Calculated minimum direct gap and static permittivity of crystals that contain fluorine

This section reports the minimum direct gap and static permittivity of 19 crystals that contain fluorine. The values were calculated with the unnamed plane-wave code, using PBEsol.

| crystal | minimum direct gap (eV) | static relative permittivity |
|---|---|---|
| NaBF4 (Cmcm) | 8.186 | 4.7 |
| CdPtF6 (R-3) | 2.198 | 5.5 |
| CaHfF6 (Fm-3m) | 7.537 | 5.5 |
| AgBF4 (Cmcm) | 3.125 | 5.7 |
| CaZrF6 (Fm-3m) | 7.010 | 5.8 |
| RbSbF6 (R-3) | 5.101 | 6.1 |
| CaTiF6 (Fm-3m) | 4.888 | 6.5 |
| RbBiF6 (R-3) | 3.136 | 6.7 |
| PaNa3F8 (I4/mmm) | 4.483 | 6.8 |
| Rb4NbGaF12 (P-3m1) | 3.410 | 7.1 |
| K2HF (P4/mmm) | 3.920 | 7.2 |
| CsMgF3 (cubic perovskite) | 6.881 | 7.5 |
| CsCdF3 (cubic perovskite) | 4.415 | 9.7 |
| SrF2 (Pnma) | 7.189 | 10.7 |
| CsAs4F13 (I-4) | 5.471 | 10.9 |
| Ca3PbF8 (Pm-3m) | 5.555 | 11.1 |
| SrF2 (P-62m) | 6.821 | 11.7 |
| ZnTlF3 (cubic perovskite) | 3.912 | 22.1 |
| RbKBi2F8 (P2/m) | 4.629 | 36.4 |

Within this set, the static permittivity cannot be inferred from the minimum direct gap in any clear way.